Calculations with PET-OMat-S, run in UPET 0.3.1, supply the density and mean nearest-neighbour distance of the 10 crystals of space group R3m in the table. Unlike the other columns, the mean atomic mass needs no calculation, since the formula fixes it.

| crystal | density (g/cm³) | mean nearest-neighbour distance (Å) | mean atomic mass (u) |
|---|---|---|---|
| LiBS2 | 2.22 | 1.97 | 20.47 |
| MgMnO2 | 3.48 | 2.03 | 27.81 |
| BeGeP2 | 3.36 | 2.22 | 35.90 |
| EuCO3 | 5.21 | 1.55 | 42.39 |
| Mg4Se3S | 2.93 | 2.54 | 45.77 |
| TiNb3C2N2 | 7.16 | 2.19 | 47.33 |
| AlCoNi2 | 7.32 | 2.46 | 50.83 |
| BaSnS3 | 4.44 | 2.87 | 70.44 |
| Ca2LiPt | 4.23 | 2.78 | 70.54 |
| Ta2CoNiSi2 | 9.90 | 2.43 | 89.28 |

The density and the mean atomic mass mostly rise together in this table. Compare TiNb3C2N2 with Ca2LiPt: the density of TiNb3C2N2, 7.16 g/cm³, exceeds that of Ca2LiPt, 4.23 g/cm³, yet the mean atomic mass of TiNb3C2N2, 47.33 u, is lower than the 70.54 u of Ca2LiPt. The volume per atom explains why Ca2LiPt is less dense than TiNb3C2N2 although its atoms are heavier: 27.7 Å³ for Ca2LiPt, against 11.0 Å³ for TiNb3C2N2. The density ranges from 2.22 g/cm³ for LiBS2 to 9.90 g/cm³ for Ta2CoNiSi2. The 3 crystals that contain sulfur have a mean density of 3.20 g/cm³, the others one of 5.81 g/cm³.